The table lists 14 films that contain nickel with their net spin moment per atom, surface energy and work function. We calculate all values with PBE in the unnamed code.

```
crystal             crystal structure    film  net moment per atom (μB)  surface energy (J/m²)  work function (eV)
Fe2CoNi(100)                     Imm2   6.2 Å                       2.0                    2.2                 4.2
Mn3Ga2InNi6(10-10)              P-3m1   7.2 Å                       1.1                    1.6                 4.4
Co5NiRu(010)                       Cm   5.1 Å                       1.4                    2.4                 4.4
CoNi2Pd(010)                     C2/m   3.9 Å                       1.0                    2.0                 4.5
Fe3Ni2(001)                      C2/m  16.5 Å                       1.9                    2.3                 4.6
Ni2Cu3(10-11)                    R-3m   6.5 Å                       0.2                    1.9                 4.6
MnAl2Ni(110)                   P4/mmm   5.9 Å                       0.7                    1.8                 4.7
FeNi4Pt2(11-20)                  R-3m   6.6 Å                       1.0                    1.9                 4.7
FeNi3(100)                     I4/mmm   5.3 Å                       1.3                    2.3                 4.7
Ni4Pd(10-11)                     R-3m   8.9 Å                       0.6                    1.9                 4.8
NiPd5(10-10)                    P-3m1   9.6 Å                       0.4                    1.5                 4.9
NiAu(10-10)                      R-3m   5.7 Å                       0.3                    1.1                 5.1
NiCu3Pt2(10-10)                 P-3m1   4.7 Å                       0.1                    1.7                 5.2
Ni3Pt(100)                       C2/m   8.5 Å                       0.7                    1.8                 5.2
```

The net spin moment per atom ranges from 0.1 μB for NiCu3Pt2(10-10) to 2.0 μB for Fe2CoNi(100). As a rule, a larger net spin moment per atom comes with a smaller work function. The rule is a tendency, not a law.

An exception is Ni3Pt(100) against Ni2Cu3(10-11). Its net spin moment per atom is larger (0.7 μB against 0.2 μB), yet its work function is larger (5.2 eV against 4.6 eV). The 4 crystals that contain iron have a mean net spin moment per atom of 1.6 μB. The others have a mean of 0.7 μB.